Computed minimum direct gaps of crystals that contain lead

Calculations with PBE in FLEUR MaX-R8.1 supplied the minimum direct gaps of the 13 crystals that contain lead shown in the table. The geometries used here come from an earlier relaxation with PBEsol. The mean atomic mass is not a calculated result but follows directly from the chemical formula.

| crystal | structure | mean atomic mass (u) | minimum direct gap (eV) |
|---|---|---|---|
| CdPb3S4 | R-3m | 108 | 0.6 |
| PbZrO3 | cubic perovskite | 69 | 2.5 |
| BaSrHfPbO6 | F-43m | 71 | 2.6 |
| Rb2PbCl6 | Fm-3m | 66 | 1.2 |
| CsPbF3 | R3c | 79 | 3.3 |
| BaSn2PbO6 | Amm2 | 68 | 1.8 |
| GePb2Te3 | P3m1 | 145 | 0.5 |
| Ba2HfPbO6 | P4/mmm | 76 | 0.9 |
| GePbTeSe | R3m | 122 | 0.5 |
| Pb5TeSe2S2 | R-3m | 139 | 0.4 |
| Pb5TeSe4 | C2/m | 148 | 0.4 |
| SrTi2PbO6 | P4/mmm | 49 | 1.6 |
| HfAl2PbO6 | P4/mmm | 54 | 3.1 |

A mean minimum direct gap of 0.5 eV applies to the 4 crystals that contain tellurium, while the rest average 2.0 eV. In most pairs of crystals, the one whose minimum direct gap is larger has the lower mean atomic mass. CsPbF3 has a larger minimum direct gap than Rb2PbCl6 (3.3 eV against 1.2 eV), yet its mean atomic mass is higher, at 79 u against 66 u.